## Electron affinity and band gap of films with (010) faces that contain sulfur

The following 10 films with (010) faces that contain sulfur are listed with their electron affinity and band gap, as calculated in VASP with PBEsol.

```
crystal	crystal structure	film	electron affinity (eV)	band gap (eV)
BaSn2PbS4(010)	–	12 Å, Pb at the surface	3.2	1.71
Bi3SbTe3S3(010)	Cm	6.3 Å	4.2	0.84
Zn5TeSe2S2(010)	Imm2	4.0 Å	3.3	1.88
Sc2S3(010)	C2/m	10.9 Å	4.2	1.32
PbSnS2(010)	Amm2	6.1 Å	4.1	0.68
Zn4SeS3(010)	Cm	7.7 Å	3.5	2.55
AlAuS3(010)	Cc	22.5 Å	5.8	0.27
Zn5TeSe3S(010)	Imm2	4.0 Å	3.4	1.94
ZrHfS4(010)	P2_1/m	7.5 Å	4.5	1.12
Zn2SeS(010)	Cm	3.9 Å	3.3	2.64
```

In most cases, the larger the electron affinity, the smaller the band gap. The tendency does not hold for Zn4SeS3(010) and BaSn2PbS4(010). Although the electron affinity of Zn4SeS3(010) (3.5 eV) is larger than that of BaSn2PbS4(010) (3.2 eV), its band gap (2.55 eV) is larger than that of BaSn2PbS4(010) (1.71 eV). Electron affinity: maximum 5.8 eV (AlAuS3(010)), minimum 3.2 eV (BaSn2PbS4(010)).